## The band gap on the k-point mesh and net spin moment per atom of crystals that contain sodium

Calculations with r2SCAN in VASP 6.6.1 provide the band gap on the k-point mesh and net spin moment per atom of 12 crystals that contain sodium, which are set out in the table below. The calculations start from crystal structures that had already been relaxed with PBE+U. Gaps under 0.1 eV are given as zero. The column of mean atomic masses stands apart from the rest, as these values follow from the formula rather than from the calculations.

```
crystal	structure	gap on the k-point mesh (eV)	net moment per atom (μB)	mean atomic mass (u)
NaCr8O13	R-3	0.00	1.0	29.4
NaVCdF6	P-31c	1.17	0.2	33.4
Na2Tl2Fe2O7	P-3m1	0.00	0.5	52.2
Na3Mn2PdO6	C2/m	0.00	0.8	31.8
Na4Cr6TlO12	P-1	0.14	0.7	34.8
NaMnTl2F6	I4/mmm	0.98	0.0	60.1
Na2CoNiF6	C2	1.37	0.0	27.8
Na3V4HgO8	C2/m	0.41	0.1	37.6
NaNiW2O8	P-3m1	0.00	0.2	48.1
Na3V6O13	C2/m	0.00	0.3	26.5
CsNaVO3	Cmcm	1.32	0.2	42.5
NaNiCu2F7	C2/c	1.01	0.0	31.1
```

In most cases, a crystal whose band gap on the k-point mesh is larger than that of another has the smaller net spin moment per atom of the two, though some pairs depart from this pattern. The comparison between Na4Cr6TlO12 and NaNiW2O8 does not fit this picture. The band gap on the k-point mesh of Na4Cr6TlO12 is 0.14 eV, larger than the 0.00 eV of NaNiW2O8, but the net spin moment per atom of Na4Cr6TlO12 is larger, at 0.7 μB compared with 0.2 μB. Averaging the net spin moment per atom separately gives 0.5 μB for the 8 crystals that contain oxygen and 0.1 μB for the rest of the table.